Listed are 7 point defects in crystals that contain cadmium with their maximum gap near the Fermi level and maximum atomic spin moment, as calculated in VASP 6.6.1 with HSE03. The crystal structures had been relaxed with r2SCAN beforehand.

```
crystal      crystal structure                                      defect  max. gap near the Fermi level (eV)  max. spin moment of an atom (μB)
Cd3Hg3Se4S2               P3m1  Hg vacancy (site 2 of 3), cell of 35 atoms                                 0.5                              0.00
ZnCd5O6                  P-3m1  Cd vacancy (site 1 of 3), cell of 35 atoms                                 0.7                              0.20
Cd6TeSe2S3                  Cm  Cd vacancy (site 6 of 6), cell of 35 atoms                                 1.2                              0.23
CdTe               zinc blende                                    6.25% Si                                 0.8                              0.28
MgCdSeS                   P3m1                Cd vacancy, cell of 35 atoms                                 1.9                              0.30
Mg2ZnCd2Te5                 Cm  Cd vacancy (site 1 of 2), cell of 29 atoms                                 1.7                              0.32
ZnCdO2                    P3m1  Zn vacancy (site 1 of 2), cell of 31 atoms                                 0.3                              0.49
```

In maximum atomic spin moment, the table spanned 0.00 μB (the Hg vacancy in Cd3Hg3Se4S2) to 0.49 μB (the Zn vacancy in ZnCdO2). The maximum atomic spin moment and the maximum gap near the Fermi level did not follow each other in any clear way here. A mean maximum atomic spin moment of 0.18 μB was found for the 3 crystals that contain sulfur, and of 0.32 μB for the others.